For 14 crystals that contain manganese, the volume per atom, transverse speed of sound and Poisson's ratio given here were obtained from calculations with PET-OMat-S, performed in UPET.

```
crystal       structure  volume per atom (Å³)  transverse speed of sound (km/s)  Poisson's ratio
MgMn6Al3As3       P-6m2                  14.4                             3.476           0.2273
Mn6PtIrN2        P4/mmm                  11.8                             2.374           0.2291
MnFe2Ni5Pd4        P4mm                  12.8                             2.887           0.2338
Mn5Ni4Pt3            Pm                  13.0                             2.506           0.2575
MnAlInNi           P4mm                  14.4                             2.817           0.2642
ScMn2S3            Immm                  17.3                             3.324           0.2709
MnFeCo9Pt          P3m1                  11.6                             2.799           0.2753
MnFeCoNi9          Amm2                  11.0                             3.241           0.2791
MnFeNi5Pt          Imma                  11.9                             2.969           0.2793
HfMnNi2O6            R3                  10.7                             3.377           0.2919
MnAl5Co2PtIr         Pm                  12.8                             3.044           0.2927
MnFeNi9Pt          P3m1                  11.5                             2.976           0.2975
Mn2HgSi          P4/mmm                  14.2                             2.002           0.3400
Mn2CdSi          P4/mmm                  14.0                             1.951           0.3863
```

The values of the volume per atom span the interval between 10.7 Å³, found for HfMnNi2O6, and 17.3 Å³, found for ScMn2S3. No evident connection between the Poisson's ratio and the volume per atom can be discerned in these data.